Calculations with LDA in SIESTA gave the minimum optical phonon frequency, volume per atom and density shown here for 8 crystals of space group Amm2. Mean atomic masses are taken from the formulas, not from the calculations.

| crystal | mean atomic mass (u) | min. optical phonon at Γ (cm⁻¹) | volume per atom (Å³) | density (g/cm³) |
|---|---|---|---|---|
| SiPN3 | 20.2 | −79.98 | 10.73 | 3.1 |
| GePN3 | 29.1 | −108.68 | 11.77 | 4.1 |
| TiWO5 | 44.5 | −266.45 | 12.65 | 5.8 |
| SnPN3 | 38.3 | −104.81 | 13.67 | 4.7 |
| SnPbSbH | 112.2 | −27.45 | 22.36 | 8.3 |
| Ga3InAs4 | 78.0 | 46.39 | 23.70 | 5.5 |
| Pb2SeS | 131.4 | 31.81 | 25.79 | 8.5 |
| SnPbSbCl | 120.8 | 21.66 | 28.77 | 7.0 |

Crystals with a larger volume per atom tend to have a higher minimum optical phonon frequency. An exception is TiWO5: its volume per atom is larger than that of SiPN3 (12.65 Å³ against 10.73 Å³), but its minimum optical phonon frequency is lower (−266.45 cm⁻¹ against −79.98 cm⁻¹).

Negative phonon frequencies in the table correspond to imaginary modes, and these indicate instability of the structure in this form.